### Calculated values of maximum zone-centre phonon frequency without LO shift, volume per atom, Young's modulus and minimum optical phonon frequency for crystals that contain aluminium

For 8 crystals that contain aluminium, the maximum zone-centre phonon frequency without LO shift, volume per atom, Young's modulus and minimum optical phonon frequency were calculated with PBEsol, using GPAW 26.7.0, and are given in the following table.

| crystal | structure | max. phonon at Γ, no LO shift (cm⁻¹) | volume per atom (Å³) | Young's modulus (GPa) | min. optical phonon at Γ (cm⁻¹) |
|---|---|---|---|---|---|
| AlGa2Sb2As | P3m1 | 351.90 | 26.86 | 78.75 | 41 |
| Al2InSbAs2 | Imm2 | 344.76 | 26.35 | 80.16 | 52 |
| Al6AsP5 | P3m1 | 472.16 | 20.91 | 113.52 | 55 |
| Al2CoAg | P4/mmm | 357.45 | 13.68 | 158.16 | 92 |
| LiAlAg2 | Heusler | 373.20 | 15.24 | 97.85 | 106 |
| YScAlN3 | P3m1 | 659.92 | 11.22 | 311.87 | 147 |
| AlGaRu2 | Heusler | 324.94 | 13.33 | 283.27 | 173 |
| LiAlSn | half-Heusler | 287.00 | 21.72 | 80.42 | 260 |

The volume per atom ranges from 11.22 Å³ for YScAlN3 to 26.86 Å³ for AlGa2Sb2As. Crystals with a higher Young's modulus tend to have a smaller volume per atom. A counterexample is provided by Al6AsP5 and LiAlAg2. The Young's modulus is 113.52 GPa for Al6AsP5 and 97.85 GPa for LiAlAg2, so that of Al6AsP5 is higher. The volume per atom is 20.91 Å³ for Al6AsP5 and 15.24 Å³ for LiAlAg2, so that of Al6AsP5 is larger. The mean volume per atom is 24.71 Å³ over the 3 crystals that contain arsenic and 15.04 Å³ over the remaining ones.